The table lists the calculated maximum shift of a host atom, outward shift of the neighbours and defect formation energy of 9 point defects in crystals that contain ruthenium, obtained at the SevenNet-0 level with SevenNet 0.13.0.

```
crystal,crystal structure,defect,max. shift of a host atom (Å),mean outward shift of neighbours (Å),defect formation energy (eV)
TiAlRu2,Heusler,"Al-on-Ru antisite, cell of 32 atoms",0.09,0.1,0.30
ScRu,R-3m,"Ru vacancy, +2% biaxial strain in the (111) plane, cell of 31 atoms",0.03,0.0,0.31
Mg2Ga3Ru,R-3m,"Mg vacancy, cell of 23 atoms",0.18,0.0,0.83
ThRu2B2,Fddd,"B vacancy, cell of 29 atoms",0.39,-0.2,1.26
RuAs2,Pnnm,"As vacancy, cell of 23 atoms",0.19,0.1,1.33
MgRuN2,R3m,"Mg vacancy, cell of 27 atoms",0.41,-0.1,2.17
RuRe,R-3m,"Re vacancy, cell of 31 atoms",0.11,-0.1,2.73
RuO2,P4_2/mnm,"O vacancy, cell of 23 atoms",0.21,0.1,3.17
Sr2NbRuO6,I4/m,"Nb-on-Sr antisite, cell of 30 atoms",1.37,-0.1,3.26
```

Broadly, the crystals with the higher defect formation energies were also those with the larger maximum shifts of a host atom. A counterexample came from the Re vacancy in RuRe and the B vacancy in ThRu2B2: with 2.73 eV the defect formation energy of the Re vacancy in RuRe was higher than the 1.26 eV of the B vacancy in ThRu2B2, but its maximum shift of a host atom of 0.11 Å was smaller than 0.39 Å.

The O vacancy in RuO2 and the Mg vacancy in MgRuN2 likewise went against the trend. With 3.17 eV, the O vacancy in RuO2 had a higher defect formation energy than the Mg vacancy in MgRuN2 with 2.17 eV, while the maximum shift of a host atom of the O vacancy in RuO2, 0.21 Å, was smaller than that of the Mg vacancy in MgRuN2, 0.41 Å. At one end of the range was the Nb-on-Sr antisite in Sr2NbRuO6, with a defect formation energy of 3.26 eV. At the other was the Al-on-Ru antisite in TiAlRu2, with 0.30 eV.

The defect energies were for neutral defects, with atoms taken from or given to the pure elements.